This brief covers 9 crystals of space group P-3m1. The minimum direct gap, mean nearest-neighbour distance and effective electron mass in the table come from my PBEsol+D3 calculations in SIESTA. The column for mean atomic mass is derived from each formula, not computed.

| crystal | minimum direct gap (eV) | mean nearest-neighbour distance (Å) | electron mass (mₑ) | mean atomic mass (u) |
|---|---|---|---|---|
| MgB2Cl8 | 3.342 | 1.9186 | 0.69 | 30 |
| AlGaCu2O4 | 2.098 | 1.8747 | 0.51 | 36 |
| Na3BrCl2 | 4.344 | 2.8256 | 0.36 | 37 |
| K3BrCl2 | 4.688 | 3.1553 | 0.42 | 45 |
| MgB2Br8 | 2.028 | 2.0812 | 0.54 | 62 |
| Rb3BrCl2 | 4.543 | 3.3099 | 0.40 | 68 |
| La2SO2 | 3.356 | 2.5210 | 0.91 | 68 |
| Cs3BrCl2 | 4.679 | 3.4704 | 0.37 | 92 |
| MgB2I8 | 0.779 | 2.3074 | 0.38 | 96 |

I find the largest minimum direct gap for K3BrCl2 (4.688 eV) and the smallest for MgB2I8 (0.779 eV). Where the minimum direct gap is larger, the mean nearest-neighbour distance is usually larger too. MgB2Cl8 and MgB2I8 do not fit the tendency. With 3.342 eV against 0.779 eV, MgB2Cl8 has the larger minimum direct gap, while its mean nearest-neighbour distance of 1.9186 Å is smaller than the 2.3074 Å of MgB2I8. The series MgB2Cl8 3.342 eV, MgB2Br8 2.028 eV, MgB2I8 0.779 eV varies a single element down its group. The minimum direct gap falls throughout. Averaged over the 5 crystals that contain chlorine, the minimum direct gap is 4.319 eV, against 2.065 eV for the rest.